For 11 crystals that contain potassium, the table gives minimum direct gaps. The values come from WC calculations that I run in FLEUR MaX-R8.1. The geometries are those relaxed with PBE, a separate step with another method. Unlike the other columns, the mean atomic mass follows directly from the formula.

| crystal | minimum direct gap (eV) | mean atomic mass (u) |
|---|---|---|
| KNaNbSbO6 (F-43m) | 2.262 | 37.27 |
| K4I3Cl (Pm-3m) | 3.997 | 71.57 |
| KLaSn2O6 (P4/mmm) | 1.597 | 51.14 |
| KPbCl3 (cubic perovskite) | 2.046 | 70.53 |
| KZrCuS3 (Cmcm) | 0.588 | 48.34 |
| Rb2KGaF6 (Fm-3m) | 5.859 | 39.37 |
| K8SeS3 (Pm-3m) | 2.203 | 40.66 |
| CsK3Cl4 (Pm-3m) | 4.609 | 49.00 |
| KBr (rock salt) | 4.266 | 59.50 |
| KAs4IO6 (P6/mmm) | 2.769 | 46.81 |
| KCdCl3 (cubic perovskite) | 2.235 | 51.57 |

The mean atomic mass tells you little about the minimum direct gap here. The two show no clear link in this table. Rb2KGaF6 has the largest minimum direct gap in the table, 5.859 eV, and KZrCuS3 the smallest, 0.588 eV.